The following 9 crystals of space group P3m1 are listed with their density, maximum atomic spin moment and volume per atom, as calculated with PBEsol in the program VASP 6.6.1. The mean atomic mass follows from the formula alone and does not come from the calculations.

| crystal | mean atomic mass (u) | density (g/cm³) | max. spin moment of an atom (μB) | volume per atom (Å³) |
|---|---|---|---|---|
| VSiC2 | 25.76 | 3.93 | 0.2 | 10.87 |
| TiCrN2 | 31.97 | 5.99 | 2.2 | 8.87 |
| CdCoO2 | 50.84 | 6.29 | 2.6 | 13.42 |
| V2Ni6Si3Ge | 50.91 | 7.36 | 0.9 | 11.49 |
| LaGd2YO6 | 63.83 | 7.45 | 6.8 | 14.23 |
| NbCo2Cu | 68.58 | 9.04 | 1.6 | 12.59 |
| Fe2CoPd | 69.26 | 9.46 | 2.7 | 12.16 |
| Al2CoPt | 76.99 | 9.19 | 1.9 | 13.92 |
| ZrTiTa2Co8 | 81.04 | 10.92 | 0.6 | 12.32 |

There is a tendency for a higher density to go with a higher mean atomic mass. Fe2CoPd and Al2CoPt go against this tendency. The density of Fe2CoPd is higher (9.46 g/cm³ against 9.19 g/cm³), while its mean atomic mass is lower: 69.26 u against 76.99 u.

These calculations say nothing about whether each crystal can be made, and some of the crystals exist only on paper.